Films that contain tungsten, work function and density of states near the Fermi level from calculation

We report calculated work function and density of states near the Fermi level for 13 films that contain tungsten. Calculations used PBE in VASP.

| crystal | crystal structure | film | work function (eV) | DOS within 0.2 eV of the Fermi level (states/eV per atom) |
|---|---|---|---|---|
| IrW(001) | Pmma | 4.9 Å | 5.12 | 0.96 |
| W3P2C(100) | – | 9 Å, C at the surface | 4.98 | 0.61 |
| PtW2Si2Ge(010) | – | 8 Å, Pt at the surface | 4.73 | 0.69 |
| WAs2(100) | C2/m | 12.0 Å | 4.62 | 0.59 |
| WMo(010) | Cmmm | 11.3 Å | 4.61 | 0.76 |
| TaW2Mo2(110) | I4/mmm | 4.5 Å | 4.48 | 1.17 |
| AlW2N(10-10) | P6_3/mmc | 9.8 Å | 4.43 | 0.53 |
| TiGa6W(010) | C2/m | 5.7 Å | 4.31 | 0.59 |
| AlRuW(11-20) | P3m1 | 5.7 Å | 4.27 | 0.82 |
| WMo4(100) | C2/m | 6.5 Å | 4.16 | 1.07 |
| ZrTiW2C4(010) | C2/m | 4.7 Å | 4.05 | 0.51 |
| Ti3WCN(010) | Imm2 | 4.3 Å | 3.49 | 0.77 |
| Ca2WN2(010) | C2/m | 5.2 Å | 2.71 | 0.53 |

Among the listed crystals, work function is largest for IrW(001) (5.12 eV) and smallest for Ca2WN2(010) (2.71 eV). Work function varies independently of density of states near the Fermi level across the listed crystals, as far as the table shows. Density of states near the Fermi level is almost the same for WMo(010) and Ti3WCN(010) (0.76 states/eV per atom, 0.77 states/eV per atom), whereas their work function values are 4.61 eV and 3.49 eV.